## Minimum direct gaps of crystals that contain oxygen

For 8 crystals that contain oxygen I calculated minimum direct gaps with TPSS. The runs were done in VASP 6.6.1, and the results are in the table. Structures were not relaxed at this level but taken from an r2SCAN+rVV10 relaxation. The average atomic mass column is taken from the chemical formula, not computed.

```
crystal	mean atomic mass (u)	minimum direct gap (eV)
MgH2O2 (P-3m1)	12	4.74
CrMoO6 (Amm2)	30	1.98
SnPHO3 (Cc)	33	3.68
CrWO6 (Amm2)	41	1.75
Ca2TaBiO6 (Pmm2)	57	2.15
Sr2TaBiO6 (Pmm2)	66	2.33
TaSn2BiO6 (Pmm2)	72	1.74
ZnCdPb2O4 (P4mm)	82	1.54
```

Minimum direct gap ranges from 1.54 eV for ZnCdPb2O4 to 4.74 eV for MgH2O2. There is an inverse tendency between mean atomic mass and minimum direct gap. Where the mean atomic mass is higher, the minimum direct gap is mostly smaller. Compare Sr2TaBiO6 with CrMoO6: mean atomic mass 66 u against 30 u, so Sr2TaBiO6 has the higher mean atomic mass. Its minimum direct gap, 2.33 eV, is still larger than the 1.98 eV of CrMoO6.